The band gaps of crystals that contain gallium, calculated

For 8 crystals that contain gallium, the table shows band gaps. These are results of PBE calculations run in SIESTA. The structures used here were relaxed in advance at the PBEsol level. Unlike the other columns, mean atomic mass follows from the formula alone.

```
crystal            band gap (eV)  mean atomic mass (u)
LaYGa4Pt4 (P4mm)            0.00                128.70
Ga3Au (Amm2)                0.00                101.53
Al3Ga4InSb8 (Pm)            0.34                 90.55
Ga2Se3 (Cc)                 1.15                 75.27
Sr2NbGaN4 (P4mm)            0.29                 49.24
GaInCu2O4 (P-3m1)           0.49                 46.95
GaAlP2 (P3m1)               1.52                 39.66
Y2GaBN4 (P3m1)              0.82                 39.30
```

A larger band gap tends to go with a lower mean atomic mass, though not in every case. One exception: Ga2Se3 has a larger band gap than GaInCu2O4, 1.15 eV against 0.49 eV, but a higher mean atomic mass, 75.27 u against 46.95 u.